For 10 point defects in crystals that contain nitrogen, the maximum atomic spin moment and gap between filled and empty levels were calculated with PBEsol+D3, using SIESTA 5.4.2, and are collected in the table. The crystal structures had been relaxed beforehand with PBEsol.

| crystal | crystal structure | defect | max. spin moment of an atom (μB) | gap between filled and empty levels (eV) |
|---|---|---|---|---|
| La2NCl3 | Ibam | Cl interstitial, cell of 25 atoms | 0.2 | 0.00 |
| InAlN2 | Cm | Si-doped, +1% biaxial strain in the (10-10) plane, cell of 32 atoms | 0.3 | 0.00 |
| AlN | wurtzite | Ge-doped, +2.4% biaxial strain in the (0001) plane, cell of 48 atoms | 0.4 | 0.21 |
| LaN3O6 | R3m | 16.7% C | 0.6 | 1.01 |
| Al2Ga3InN6 | P3m1 | N vacancy (site 4 of 6), cell of 35 atoms | 0.2 | 0.00 |
| Si3Ge3N8 | Cc | O-doped, cell of 28 atoms | 0.4 | 0.16 |
| SiGe5N8 | Pm | C-doped, cell of 28 atoms | 0.7 | 0.40 |
| LiNO3 | R-3c | N-on-Li antisite, cell of 40 atoms | 1.8 | 0.22 |
| Al2GaN3 | Cm | Pb-doped, cell of 36 atoms | 0.2 | 0.00 |
| Mg2SiGeN4 | P2_1 | B-doped, cell of 32 atoms | 0.2 | 0.00 |

Where the maximum atomic spin moment is larger, the gap between filled and empty levels is usually larger too. An exception is seen for the N-on-Li antisite in LiNO3 and LaN3O6 with 16.7% C: the N-on-Li antisite in LiNO3 has the larger maximum atomic spin moment of the two (1.8 μB against 0.6 μB), yet its gap between filled and empty levels is smaller (0.22 eV against 1.01 eV).